For 9 films with (10-10) faces I calculated the ionisation energy, minimum direct gap, surface energy and electron affinity with r2SCAN, using GPAW, and collected the results below.

```
crystal         crystal structure    film  ionisation energy (eV)  minimum direct gap (eV)  surface energy (J/m²)  electron affinity (eV)
InN(10-10)               wurtzite  12.4 Å                     5.2                     0.34                    1.4                    4.89
HgTe(10-10)              wurtzite   8.0 Å                     5.1                     1.01                    0.1                    4.12
CdTe(10-10)              wurtzite  11.9 Å                     5.5                     1.65                    0.2                    3.89
LiAgCl2(10-10)               R-3m   6.4 Å                     6.2                     1.75                    0.4                    4.45
GaSb(10-10)              wurtzite   3.8 Å                     5.2                     1.88                    0.4                    3.67
AlInO3(10-10)            P6_3/mmc   5.7 Å                     6.2                     2.11                    1.0                    4.11
ZnS(10-10)               wurtzite   9.8 Å                     6.2                     2.83                    0.5                    3.39
CsICl2(10-10)                R-3m   3.6 Å                     6.9                     3.23                    0.1                    3.64
MgO(10-10)               wurtzite  14.3 Å                     5.6                     3.72                    1.5                    2.07
```

There is a rough inverse trend. A larger electron affinity usually comes with a smaller minimum direct gap. LiAgCl2(10-10) and HgTe(10-10) go against this. LiAgCl2(10-10) has the larger electron affinity of the two (4.45 eV against 4.12 eV), yet its minimum direct gap is larger: 1.75 eV against 1.01 eV. The electron affinity runs from 2.07 eV for MgO(10-10) up to 4.89 eV for InN(10-10).